### Crystals of space group I-4m2 compared by density of states near the Fermi level and Fermi velocity

This table covers 10 crystals of space group I-4m2. Its columns hold the density of states near the Fermi level and Fermi velocity, which we obtain from WC calculations in FLEUR MaX-R8.1. The structures come from an earlier relaxation with PBEsol.

```
crystal   DOS within 0.2 eV of the Fermi level (states/eV per atom)  mean Fermi velocity (×10⁵ m/s)
AlCoNiCu                                                      1.215                            1.82
AlCoCuIr                                                      0.972                            2.54
NbRuGe2                                                       0.745                            4.03
NbAl2Ru                                                       0.535                            3.71
SnBi                                                          0.534                           10.75
PdSiGe                                                        0.519                            7.40
TaSi                                                          0.510                            6.24
SiSn                                                          0.400                           12.51
SiGe                                                          0.363                           13.18
PdPtGe                                                        0.276                            9.78
```

Where the density of states near the Fermi level is higher, the Fermi velocity tends to be lower. SnBi and TaSi break the tendency. The density of states near the Fermi level is higher for SnBi (0.534 states/eV per atom, against 0.510 states/eV per atom), while the Fermi velocity is higher for SnBi (10.75 ×10⁵ m/s, against 6.24 ×10⁵ m/s). The trend fails for SiSn and PdPtGe too. Here SiSn carries the higher density of states near the Fermi level (0.400 states/eV per atom against 0.276 states/eV per atom), while the Fermi velocity of SiSn, 12.51 ×10⁵ m/s, is higher than the 9.78 ×10⁵ m/s of PdPtGe. We find the highest density of states near the Fermi level for AlCoNiCu, at 1.215 states/eV per atom, and the lowest density of states near the Fermi level for PdPtGe, at 0.276 states/eV per atom.